## Films that contain iron: calculated density of states near the Fermi level and maximum atomic spin moment

The table lists 13 films that contain iron with their density of states near the Fermi level and maximum atomic spin moment, calculated with r2SCAN in VASP. The structures used here had first been relaxed with PBE.

| crystal | crystal structure | film | DOS within 0.2 eV of the Fermi level (states/eV per atom) | max. spin moment of an atom (μB) |
|---|---|---|---|---|
| Fe3Pt(111) | Cu3Au type | 6.5 Å | 1.10 | 3.1 |
| AlFe3(110) | – | 8 Å, Fe at the surface | 0.78 | 2.8 |
| FeMo(110) | – | 9 Å, Fe at the surface | 0.94 | 3.0 |
| FeNi(11-20) | R-3m | 3.8 Å | 0.76 | 3.1 |
| Li3Al2Fe3(110) | – | 8 Å, Li at the surface | 0.45 | 2.7 |
| AlFe2W(110) | Heusler | 6.2 Å | 0.96 | 1.8 |
| MnFeNi2(100) | I-4m2 | 5.3 Å | 0.79 | 4.0 |
| Fe2As(100) | P4/nmm | 9.2 Å | 0.73 | 2.9 |
| FeGe(001) | P2_13 | 4.7 Å | 0.67 | 2.7 |
| MnFeCoPt(110) | P4mm | 6.1 Å | 0.54 | 4.1 |
| FeRu2Si(110) | Heusler | 4.2 Å | 0.87 | 3.2 |
| Fe2CoNi2(100) | – | 7 Å, Co at the surface | 0.90 | 3.1 |
| Ta5Fe4Ni6(110) | – | 11 Å, Fe at the surface | 0.73 | 2.5 |

Of all entries, Fe3Pt(111) has the highest density of states near the Fermi level (1.10 states/eV per atom) and Li3Al2Fe3(110) has the lowest (0.45 states/eV per atom). No clear link between maximum atomic spin moment and density of states near the Fermi level can be seen in these values.